Crystals of two elements: density and volume per atom

Calculations with optPBE-vdW in VASP supplied the density and volume per atom for the 13 crystals of two elements listed here. No calculation was needed for the mean atomic mass, which is fixed by the composition of each crystal.

```
crystal             density (g/cm³)  mean atomic mass (u)  volume per atom (Å³)
SiI3 (R-3)                    3.881                 102.2                43.726
SiSn (R-3m)                   4.326                  73.4                28.174
NbTe2 (R3m)                   6.845                 116.0                28.151
HfSe2 (CdI2 type)             7.083                 112.1                26.292
NbS2 (CdI2 type)              4.312                  52.3                20.157
PbO (rock salt)              10.084                 111.6                18.378
TiAu2 (I4/mmm)               14.057                 147.3                17.396
TaW (Fd-3m)                  17.699                 182.4                17.112
InN (wurtzite)                6.589                  64.4                16.233
Zn3Pt (P-6m2)                10.550                  97.8                15.394
CoGe (P2_13)                  8.657                  65.8                12.618
Ni3Pt (Cu3Au type)           12.478                  92.8                12.349
BeO (P4_2/mnm)                2.829                  12.5                 7.341
```

The density ranges from 2.829 g/cm³ for BeO to 17.699 g/cm³ for TaW. Read row by row, the table suggests that the mean atomic mass mostly follows the density upward.

One departure from the rule concerns Ni3Pt and NbTe2. Although Ni3Pt has the higher density (12.478 g/cm³, compared with 6.845 g/cm³), its mean atomic mass of 92.8 u is lower than the 116.0 u of NbTe2. The lower density of NbTe2 compared with Ni3Pt follows entirely from the space its atoms occupy: 28.151 Å³ per atom, against 12.349 Å³. This outweighs their greater mass. CoGe and SiI3 form another exception: CoGe has the higher density (8.657 g/cm³ against 3.881 g/cm³), yet its mean atomic mass of 65.8 u is lower than the 102.2 u of SiI3. Density is the mean atomic mass divided by the volume per atom. For SiI3 the volume per atom is 43.726 Å³, while for CoGe it is 12.618 Å³, and this difference more than offsets the heavier atoms of SiI3, making it the less dense crystal.